### Crystals of two elements: calculated Young's modulus, bulk modulus, minimum optical phonon frequency and volume per atom

The table below collects the calculated Young's modulus, bulk modulus, minimum optical phonon frequency and volume per atom of 9 crystals of two elements, obtained with PET-MAD-S 1.6+D3(BJ) in UPET.

| crystal | structure | Young's modulus (GPa) | bulk modulus (GPa) | min. optical phonon at Γ (cm⁻¹) | volume per atom (Å³) |
|---|---|---|---|---|---|
| C5Br4 | P2_1/c | 10.20 | 11.0 | 17 | 21.22 |
| InSe | C2/m | 41.26 | 29.1 | 57 | 26.88 |
| Sb2Te3 | R-3m | 44.83 | 29.3 | 52 | 32.88 |
| InS | C2/m | 50.86 | 35.6 | 56 | 22.90 |
| InAs | wurtzite | 68.39 | 58.2 | 47 | 27.99 |
| RuSb2 | Pnnm | 206.75 | 120.4 | 92 | 21.19 |
| InN | wurtzite | 144.23 | 142.8 | 87 | 15.40 |
| B6Sb | R-3m | 342.09 | 179.4 | 179 | 10.14 |
| AlN | wurtzite | 314.48 | 198.6 | 249 | 10.30 |

Of the crystals listed, B6Sb has the highest Young's modulus, 342.09 GPa, and C5Br4 the lowest, 10.20 GPa. A higher bulk modulus is, for the most part, accompanied by a higher Young's modulus. Against this tendency, InN has a higher bulk modulus than RuSb2 (142.8 GPa against 120.4 GPa) but a lower Young's modulus (144.23 GPa against 206.75 GPa). On average, the Young's modulus is 76.19 GPa for the 4 crystals that contain indium, against 183.67 GPa for the rest.